For 13 crystals of three elements, we calculated density of states near the Fermi level and Fermi velocity with vdW-DF-cx as implemented in SIESTA, and the results are collected below. For the structures, we relied on a prior relaxation with PBE. The formula alone gives the mean atomic mass, so that column does not depend on the calculations.

| crystal | DOS within 0.2 eV of the Fermi level (states/eV per atom) | mean atomic mass (u) | mean Fermi velocity (×10⁵ m/s) |
|---|---|---|---|
| LaNiC2 (Amm2) | 0.53 | 55.41 | 2.889 |
| TaNbC2 (R-3m) | 0.34 | 74.47 | 7.467 |
| TiCrN2 (P3m1) | 0.67 | 31.97 | 3.371 |
| TaMoB2 (R-3m) | 0.33 | 74.63 | 5.254 |
| AlCu2Ir (Cmmm) | 0.56 | 86.57 | 4.192 |
| HfVN2 (P-6m2) | 0.46 | 64.36 | 3.205 |
| CoNiPt (Imm2) | 1.00 | 104.24 | 3.105 |
| FeCuRe2 (Pmm2) | 0.78 | 122.95 | 3.649 |
| TaNbB2 (R-3m) | 0.20 | 73.87 | 5.999 |
| FeCoB2 (Amm2) | 0.65 | 34.10 | 2.038 |
| Ti2AlGa (Pmmm) | 0.82 | 48.11 | 3.317 |
| ZrHfN2 (P-6m2) | 0.26 | 74.43 | 6.317 |
| Ni2SiGe (Pmm2) | 0.32 | 54.53 | 5.745 |

The Fermi velocity runs from 2.038 ×10⁵ m/s for FeCoB2 up to 7.467 ×10⁵ m/s for TaNbC2. If you compare crystals two at a time, the one with the higher density of states near the Fermi level mostly has the lower Fermi velocity.

The tendency does not hold for FeCuRe2 and LaNiC2. The density of states near the Fermi level is 0.78 states/eV per atom for FeCuRe2 and 0.53 states/eV per atom for LaNiC2, while the Fermi velocity is 3.649 ×10⁵ m/s and 2.889 ×10⁵ m/s respectively, so the Fermi velocity of FeCuRe2 is higher. A mean Fermi velocity of 6.240 ×10⁵ m/s holds for the 3 crystals that contain tantalum, while the rest average 3.783 ×10⁵ m/s.